**The volume per atom and density of crystals of space group P1**

This section turns to 16 crystals of space group P1, whose volume per atom and density were computed with PBE+D3(BJ) as implemented in VASP and are listed in the table that follows. It should be kept in mind that the mean atomic mass is determined by the formula and is not an outcome of the calculations.

<table>
<tr><th>crystal</th><th>mean atomic mass (u)</th><th>volume per atom (Å³)</th><th>density (g/cm³)</th></tr>
<tr><td>SiC</td><td>20.0</td><td>12.2</td><td>2.74</td></tr>
<tr><td>NaH12BrO6</td><td>10.5</td><td>14.6</td><td>1.20</td></tr>
<tr><td>MgH16Cl2O8</td><td>8.9</td><td>11.3</td><td>1.30</td></tr>
<tr><td>HCl</td><td>18.2</td><td>25.5</td><td>1.19</td></tr>
<tr><td>Si16N</td><td>27.3</td><td>18.8</td><td>2.40</td></tr>
<tr><td>Zr12C</td><td>85.1</td><td>21.5</td><td>6.59</td></tr>
<tr><td>Mg12H</td><td>22.5</td><td>21.5</td><td>1.74</td></tr>
<tr><td>MgS</td><td>28.2</td><td>22.2</td><td>2.11</td></tr>
<tr><td>H14C4N10Cl2O</td><td>9.3</td><td>10.4</td><td>1.49</td></tr>
<tr><td>Hf2Pd2Se2Br2O3</td><td>85.1</td><td>19.5</td><td>7.24</td></tr>
<tr><td>As10Se12S3</td><td>71.7</td><td>27.9</td><td>4.27</td></tr>
<tr><td>H23C2NO10</td><td>6.1</td><td>10.8</td><td>0.95</td></tr>
<tr><td>MoS2</td><td>53.4</td><td>17.2</td><td>5.15</td></tr>
<tr><td>Si8GeSb3S2</td><td>51.9</td><td>21.4</td><td>4.03</td></tr>
<tr><td>AgH8O4F</td><td>14.2</td><td>11.7</td><td>2.01</td></tr>
<tr><td>Sn5Se4S6</td><td>73.5</td><td>23.8</td><td>5.12</td></tr>
</table>

On the whole, crystals with a higher mean atomic mass also tend to have a larger volume per atom, although the tendency is not without exceptions. Hf2Pd2Se2Br2O3 runs against this tendency: its mean atomic mass of 85.1 u is higher than that of HCl (18.2 u), yet its volume per atom, 19.5 Å³, is smaller than the 25.5 Å³ found for HCl.

A further exception is found for MoS2 and Mg12H. Of the two, MoS2 has the higher mean atomic mass (53.4 u against 22.5 u), yet its volume per atom of 17.2 Å³ is smaller than the 21.5 Å³ of Mg12H. The largest volume per atom in the table is found for As10Se12S3, namely 27.9 Å³, and the smallest for H14C4N10Cl2O, namely 10.4 Å³.